This table gives calculated values of the surface energy and band gap for 14 films that contain lithium, with every calculation done in the unnamed plane-wave code at the PBE level.

| crystal | crystal structure | film | surface energy (J/m²) | band gap (eV) |
|---|---|---|---|---|
| Li2Mg(100) | Cmcm | 9.8 Å | 0.587 | 0.00 |
| LiAl3(111) | Cu3Au type | 7.0 Å | 0.777 | 0.00 |
| LiSiGe(11-20) | R3m | 11.6 Å | 0.824 | 0.00 |
| LiAl(110) | Fd-3m | 15.7 Å | 0.730 | 0.00 |
| Li2Ga4PtRh(10-10) | R-3m | 5.0 Å | 0.922 | 0.00 |
| LiNi2Sn(110) | Heusler | 6.4 Å | 1.067 | 0.00 |
| Li3PSe2S2(100) | P-42_1m | 6.2 Å | 0.190 | 2.45 |
| BaLi2GeS4(100) | I-42m | 6.7 Å | 0.380 | 2.66 |
| LiLaTiO4(100) | P4/nmm | 7.5 Å | 0.757 | 2.98 |
| Na3LiI4(10-10) | R-3m | 5.2 Å | 0.152 | 3.05 |
| Li2Se(111) | antifluorite | 17.4 Å | 0.286 | 3.17 |
| Li2S(110) | antifluorite | 4.0 Å | 0.468 | 3.44 |
| Li2GeO3(100) | Cmc2_1 | 14.5 Å | 0.537 | 3.63 |
| LiBr(001) | rock salt | 13.8 Å | 0.097 | 4.86 |

The band gap and the surface energy appear to be inversely linked, since a larger band gap generally comes with a lower surface energy in this set. When Li2GeO3(100) and Li3PSe2S2(100) are compared, the tendency is reversed: Li2GeO3(100) has the larger band gap, 3.63 eV against 2.45 eV, yet its surface energy is higher, 0.537 J/m² against 0.190 J/m².